Using PBE+D3(BJ) as implemented in GPAW with local orbitals, the band gaps of 12 crystals that contain selenium were calculated. The results are shown below. The column for mean atomic mass needs no calculation, since it follows from the chemical formula.

| crystal | band gap (eV) | mean atomic mass (u) |
|---|---|---|
| Ga2In2SeS3 (P3m1) | 0.750 | 68.03 |
| BiSbTeSeS (R3m) | 0.730 | 113.87 |
| AuBSe2 (P3m1) | 0.000 | 91.43 |
| InBi2SbSe6 (Cm) | 0.472 | 112.84 |
| InSe (P-6m2) | 0.301 | 96.90 |
| Sb8SeS11 (Pm) | 1.126 | 70.29 |
| InSe (R3m) | 0.300 | 96.90 |
| Ga2Au2SeS3 (P3m1) | 0.000 | 88.57 |
| Bi4Te5Se (Pm) | 0.374 | 155.29 |
| Bi2TeSe2 (R-3m) | 0.555 | 140.70 |
| SnSe2 (CdI2 type) | 0.335 | 92.22 |
| GaIn3Se2S2 (P3m1) | 0.576 | 79.53 |

For the 3 crystals in the table that contain antimony, the mean band gap comes to 0.776 eV. The remaining crystals have a mean of 0.355 eV. No clear connection between the mean atomic mass and the band gap can be seen among these crystals.